The table lists the longitudinal speed of sound and volume per atom of 13 crystals that contain selenium, calculated with rev-vdW-DF2 in VASP 6.6.1. Unlike the other columns, the mean atomic mass was derived from the chemical formula rather than from the calculations.

```
crystal   structure  longitudinal speed of sound (km/s)  mean atomic mass (u)  volume per atom (Å³)
RuSe2          Pa-3                                5.84                    86                  17.8
Ge2SeS         R-3m                                4.99                    64                  21.1
CdSe       wurtzite                                3.47                    96                  29.1
CsLiSe       P4/nmm                                3.04                    73                  28.6
Ge2SeS       P4/mmm                                5.02                    64                  21.2
WSe2           Pa-3                                4.58                   114                  20.0
CdSe      rock salt                                3.91                    96                  23.2
Pb4TeSe3      Pm-3m                                3.21                   149                  30.8
Ge3Te2Se       P3m1                                3.55                    92                  26.0
TiSe2          Pa-3                                4.92                    69                  20.8
Pb2TeSe      P4/mmm                                3.17                   155                  32.1
Pb4Te3Se      Pm-3m                                3.10                   161                  33.4
GeSe      rock salt                                4.59                    76                  22.4
```

With 5.84 km/s, RuSe2 showed the highest longitudinal speed of sound of all entries. At the other end, the longitudinal speed of sound of CsLiSe was 3.04 km/s. A tendency was seen for the volume per atom to be smaller in crystals with a higher longitudinal speed of sound. The trend was broken by Ge2SeS (P4/mmm) and WSe2: although the longitudinal speed of sound was higher for Ge2SeS (P4/mmm) (5.02 km/s) than for WSe2 (4.58 km/s), the volume per atom of Ge2SeS (P4/mmm) was larger, at 21.2 Å³ against 20.0 Å³. The mean longitudinal speed of sound was 3.16 km/s among the 3 crystals that contain lead and 4.39 km/s among those that did not.